Table of minimum direct gaps for crystals of space group P3m1

Listed here are 12 crystals of space group P3m1 together with their minimum direct gaps, which were obtained from LAK calculations in VASP. The geometries used here come from an earlier relaxation with PBE. As for the mean atomic mass, it is fixed by the formula and does not depend on the calculations.

| crystal | mean atomic mass (u) | minimum direct gap (eV) |
|---|---|---|
| Cd3Hg3Se5S | 114 | 0.19 |
| SiGeSn2 | 85 | 0.19 |
| GePb2SeS2 | 105 | 0.97 |
| LiYTeO | 60 | 1.02 |
| Be2CdHgTe4 | 105 | 1.20 |
| Be2CdHgSe4 | 81 | 1.28 |
| ZrSi7C8 | 24 | 1.39 |
| B2SbAs | 55 | 1.51 |
| Be2CdHgS4 | 57 | 1.84 |
| Zn6Se5S | 68 | 2.23 |
| ScGa2B3N6 | 25 | 2.97 |
| Si3Ge2C5 | 29 | 4.06 |

In most cases, a higher mean atomic mass goes together with a smaller minimum direct gap. One deviation concerns Zn6Se5S and ZrSi7C8, where the mean atomic mass is higher for Zn6Se5S (68 u, compared with 24 u for ZrSi7C8) but the minimum direct gap of Zn6Se5S (2.23 eV) is larger than that of ZrSi7C8 (1.39 eV).

These calculations do not establish that all of the crystals can be made, and some of them exist only on paper.